Ionisation energy and band gap of films that contain indium

For 8 films that contain indium, the table gives ionisation energy and band gap as calculated with LDA in Quantum ESPRESSO. All structures come from an earlier relaxation with PBEsol, a different method.

| crystal | crystal structure | film | ionisation energy (eV) | band gap (eV) |
|---|---|---|---|---|
| AlInSi2O7(001) | – | 9 Å, In at the surface | 5.4 | 2.07 |
| ScInO3(11-20) | R3c | 10.8 Å | 6.9 | 2.05 |
| InGaZnO4(11-20) | R3m | 8.3 Å | 6.5 | 1.37 |
| InP(110) | zinc blende | 8.3 Å | 5.4 | 1.16 |
| GaIn2As3(11-20) | P3m1 | 8.4 Å | 5.1 | 0.84 |
| InAuTe2(11-20) | P3m1 | 9.1 Å | 5.3 | 0.84 |
| InAlSb2(11-20) | R3m | 9.0 Å | 4.9 | 0.73 |
| InAs(110) | zinc blende | 12.9 Å | 5.0 | 0.45 |

On the whole, the crystals with a larger band gap are also those with a higher ionisation energy, with some exceptions. Compare AlInSi2O7(001) with InGaZnO4(11-20): AlInSi2O7(001) has the larger band gap, 2.07 eV against 1.37 eV, and still its ionisation energy (5.4 eV) is lower than that of InGaZnO4(11-20) (6.5 eV). For the 3 crystals that contain oxygen, the mean band gap comes to 1.83 eV. The other crystals give a mean of 0.80 eV.